Computed values of maximum shift of a host atom and maximum gap near the Fermi level across point defects in crystals that contain zinc

Calculations with r2SCAN in VASP 6.6.1 were carried out for 10 point defects in crystals that contain zinc. The table gives the resulting maximum shift of a host atom and maximum gap near the Fermi level.

| crystal | crystal structure | defect | max. shift of a host atom (Å) | max. gap near the Fermi level (eV) |
|---|---|---|---|---|
| TiZn2O4 | P4_322 | Zn vacancy (6-fold site), cell of 27 atoms | 0.15 | 2.99 |
| MgZn5O6 | C222 | O vacancy (next to 4 Zn), cell of 23 atoms | 0.20 | 2.07 |
| MgZn3O4 | Pm-3m | O vacancy (next to 6 Zn), cell of 31 atoms | 0.08 | 2.01 |
| CaZnF4 | I4_1/a | Cu interstitial, cell of 25 atoms | 0.86 | 1.41 |
| ZnTe | zinc blende | Zn vacancy, cell of 31 atoms | 0.15 | 1.81 |
| ZnCd2SeS2 | P3m1 | Cd vacancy (next to 1 S and 3 Se), cell of 23 atoms | 0.25 | 1.45 |
| Ba2ZnGe2O7 | P-42_1m | O vacancy (next to 1 Ge), cell of 23 atoms | 0.14 | 3.22 |
| Cu2ZnSnS4 | I-42m | Cu vacancy, cell of 31 atoms | 0.06 | 0.65 |
| Mg4ZnO5 | C2/m | O vacancy (next to 5 Mg and 1 Zn), cell of 29 atoms | 0.46 | 3.41 |
| ZnN2O6 | Pa-3 | Zn vacancy, cell of 35 atoms | 0.12 | 3.63 |

The maximum shift of a host atom and the maximum gap near the Fermi level do not appear to be related in any systematic way here. The maximum shift of a host atom ranges from 0.06 Å for the Cu vacancy in Cu2ZnSnS4 to 0.86 Å for the Cu interstitial in CaZnF4.